# Computed Fermi velocity, density of states near the Fermi level and minimum optical phonon frequency for crystals that contain tantalum

We calculated the Fermi velocity, density of states near the Fermi level and minimum optical phonon frequency of 11 crystals that contain tantalum with LDA, using SIESTA, and list them in the following table. Unlike the calculated columns, the mean atomic mass comes from the formula.

```
crystal  structure  mean Fermi velocity (×10⁵ m/s)  DOS within 0.2 eV of the Fermi level (states/eV per atom)  min. optical phonon at Γ (cm⁻¹)  mean atomic mass (u)
TaCo2Rh     P4/mmm                             3.2                                                       0.85                              138                 100.4
Ta2CuW      P4/mmm                             3.4                                                       0.82                              105                 152.3
TaTe2         R-3m                             5.0                                                       0.63                              112                 145.4
HfTaGe2     P4/mmm                             5.1                                                       0.49                               51                 126.2
TaWSi2       P-6m2                             4.8                                                       0.46                              130                 105.2
TaSi          Cmmm                             8.5                                                       0.41                              −95                 104.5
Ta2N     CdI2 type                             6.9                                                       0.35                              108                 125.3
TaB2        P6/mmm                             9.2                                                       0.31                              418                  67.5
HfTaC2      P4/mmm                             8.1                                                       0.26                              167                  95.9
TaAl2Cu     P4/mmm                             6.6                                                       0.25                              141                  74.6
TaCuIr2     P4/mmm                             5.9                                                       0.18                              108                 157.2
```

The highest minimum optical phonon frequency in the table belongs to TaB2 (418 cm⁻¹), the lowest minimum optical phonon frequency to TaSi (−95 cm⁻¹). Across the table, a higher minimum optical phonon frequency generally occurs with a lower mean atomic mass.

TaTe2 runs against this trend: its minimum optical phonon frequency is higher than that of TaSi (112 cm⁻¹ against −95 cm⁻¹), yet its mean atomic mass is higher (145.4 u against 104.5 u). The same kind of exception is seen for TaCuIr2 relative to HfTaGe2. The minimum optical phonon frequency of TaCuIr2 is higher at 108 cm⁻¹ versus 51 cm⁻¹, yet its mean atomic mass of 157.2 u is higher than the 126.2 u found for HfTaGe2. The phonon frequencies in the table include negative values. These stand for imaginary frequencies, which show that the structure is not stable in this form.